The table below gives the density, formation energy and volume per atom of 12 crystals of four elements, which I calculated with PBE in VASP. Unlike the other columns, the mean atomic mass is fixed by the formula.

```
crystal	density (g/cm³)	mean atomic mass (u)	formation energy (eV/atom)	volume per atom (Å³)
ZnHg3Te3Se (R3m)	7.017	141.12	-0.245	33.4
In6SbAsP4 (Cm)	4.896	84.12	-0.185	28.5
Al3Ga2As3P2 (Imm2)	3.748	50.71	-0.475	22.5
LiCd5Ag6Sn4 (Fmm2)	8.193	105.69	-0.016	21.4
TiTa2NbAl12 (Pmmm)	5.375	51.65	-0.370	16.0
Ta3Nb3P2C4 (R32)	8.414	77.63	-0.255	15.3
Zr2WMoSi8 (C222)	6.286	57.24	-0.417	15.1
TiNbV2Si8 (Pmm2)	4.643	38.94	-0.383	13.9
NbCrWSi6 (I4mm)	6.803	55.25	-0.368	13.5
CoNi5Ir2Si8 (Pm)	7.779	60.09	-0.557	12.8
Zr3Hf3WN7 (I4mm)	11.109	77.93	-1.472	11.6
Y3Al2GaO9 (P-3m1)	5.592	35.63	-2.943	10.6
```

Where the formation energy is higher, the volume per atom tends to be larger too. NbCrWSi6 goes against this. Its formation energy is higher than that of Al3Ga2As3P2 (-0.368 eV/atom against -0.475 eV/atom), yet its volume per atom is smaller (13.5 Å³ against 22.5 Å³). There is a further exception in my results. For LiCd5Ag6Sn4 I obtain a formation energy of -0.016 eV/atom and a volume per atom of 21.4 Å³, whereas for ZnHg3Te3Se the values are -0.245 eV/atom and 33.4 Å³. So LiCd5Ag6Sn4 has the higher formation energy, yet its volume per atom is smaller than that of ZnHg3Te3Se. The volume per atom is largest for ZnHg3Te3Se and smallest for Y3Al2GaO9.